Formation energy and volume per atom across crystals that contain nickel

What follows is a table of 8 crystals that contain nickel. The formation energy and volume per atom in it were calculated at the MACE-MPA-0 level with MACE. The mean atomic mass isn't a calculated result. It follows directly from the chemical formula.

```
crystal      structure  mean atomic mass (u)  formation energy (eV/atom)  volume per atom (Å³)
ScNi2Sn        Heusler                 70.26                       −0.56                  15.3
Ti2NiPdSi2      Pmc2_1                 52.84                       −0.83                  14.1
Mg2Co3Ni3C2       P4mm                 42.55                       −0.12                  10.9
NiPd2RuSi8          Cm                 49.77                       −0.28                  15.3
Ta4Al11Ni         C222                 67.46                       −0.32                  15.2
Ni4SiGe3            R3                 60.09                       −0.25                  12.5
Zn2Ni5Cu        I4/mmm                 60.97                       −0.11                  11.6
Ni6PdPtSi8          Pm                 54.90                       −0.52                  12.8
```

As a rough rule, crystals with a larger volume per atom here tend to have a lower formation energy, though not in every case. NiPd2RuSi8 and Ti2NiPdSi2 go against the trend. The volume per atom is larger for NiPd2RuSi8 (15.3 Å³ versus 14.1 Å³), but the formation energy of NiPd2RuSi8 (−0.28 eV/atom) is higher than that of Ti2NiPdSi2 (−0.83 eV/atom).

Keep in mind that calculations like these do not tell you whether all of these crystals can be made. Some of them exist only on paper.